## Exercise: density of states near the Fermi level and Fermi velocity of crystals that contain titanium

The density of states near the Fermi level and Fermi velocity of 8 crystals that contain titanium are given below. These values come from calculations with PW91 in SIESTA 5.4.2. All crystal structures had been optimized with PBEsol before the calculations. One column is not a calculated result. The mean atomic mass follows from the formula of each crystal.

```
crystal  structure  DOS within 0.2 eV of the Fermi level (states/eV per atom)  mean Fermi velocity (×10⁵ m/s)  mean atomic mass (u)
TiN      rock salt                                                        0.4                           7.289                  30.9
TiMoC2       P-3m1                                                        0.5                           3.109                  42.0
ZrTiC          R3m                                                        0.5                           3.288                  50.4
TiNi     CsCl type                                                        1.4                           3.473                  53.3
Ti2RhRu     P4/mmm                                                        0.8                           3.872                  74.9
HfTiC          R3m                                                        0.6                           3.253                  79.5
TiCoAg2       P4mm                                                        0.7                           3.357                  80.6
TiCoIr2       P4mm                                                        1.1                           2.363                 122.8
```

Compare any two crystals in the table. In most cases, the one with the higher mean atomic mass also has the higher density of states near the Fermi level. An example against the trend is TiCoAg2 compared with TiNi. With 80.6 u against 53.3 u, TiCoAg2 has the higher mean atomic mass. Its density of states near the Fermi level, however, is lower: 0.7 states/eV per atom against 1.4 states/eV per atom.

The density of states near the Fermi level ranges from 0.4 states/eV per atom for TiN to 1.4 states/eV per atom for TiNi. So TiNi has the highest value, and TiN has the lowest. The mean density of states near the Fermi level depends on the group. It is 0.5 states/eV per atom for the 3 crystals that contain carbon. It is 0.9 states/eV per atom for those that do not.